In the table, 7 sheets that contain molybdenum are listed together with their band gap, ionisation energy and electron affinity, obtained from r2SCAN+rVV10 calculations performed in VASP 6.6.1. These calculations start from structures relaxed with a different method, PBE+D3(BJ).

```
crystal	form	band gap (eV)	ionisation energy (eV)	electron affinity (eV)
Mo2Se3S	2 layers	1.11	5.07	3.953
MoTe2	turned 180°, Te over Te	1.15	5.02	3.872
MoSe2	turned 180°, Se over Mo	1.21	5.28	4.066
WMoO4	single layer	1.25	6.90	5.644
MoS2	turned 180°, S over a hollow	1.36	5.62	4.262
WMoSe4	single layer	1.65	5.42	3.773
MoSeS	single layer	1.78	5.77	3.995
```

The band gaps range from 1.11 eV for Mo2Se3S to 1.78 eV for MoSeS. When the crystals are compared in pairs, the one with the larger band gap usually also has the higher ionisation energy. This does not hold for WMoSe4 compared with WMoO4. With a larger band gap, 1.65 eV versus 1.25 eV, WMoSe4 nonetheless has a lower ionisation energy, 5.42 eV versus 6.90 eV.